**Crystals that contain barium: density and mean nearest-neighbour distance**

Calculations with PBE in SIESTA gave the density and mean nearest-neighbour distance of the 12 crystals that contain barium listed here.

| crystal | density (g/cm³) | mean nearest-neighbour distance (Å) |
|---|---|---|
| BaZn2As2 (I4/mmm) | 5.916 | 2.776 |
| Ba2CuI2Cl4 (I4/mmm) | 3.811 | 2.681 |
| BaMgSO (R3m) | 4.234 | 2.578 |
| Ba3TaNbO8 (R3m) | 5.770 | 2.047 |
| BaRuO3 (cubic perovskite) | 7.144 | 2.194 |
| Ba4ICl3F4 (I4mm) | 4.735 | 2.878 |
| BaSrBiSb5 (P4/mmm) | 6.940 | 3.487 |
| BaHgBi (P-6m2) | 8.308 | 3.264 |
| Ba2Ge (Pnma) | 4.841 | 3.377 |
| Ba2ZrHfO6 (Fm-3m) | 7.056 | 2.282 |
| Ba2ScNbO6 (P4/mmm) | 5.898 | 2.188 |
| BaZr2PbO6 (Cmmm) | 6.976 | 2.245 |

BaHgBi had the highest density in the table (8.308 g/cm³), and Ba2CuI2Cl4 had the lowest density (3.811 g/cm³). The mean nearest-neighbour distance showed no clear dependence on density across the table.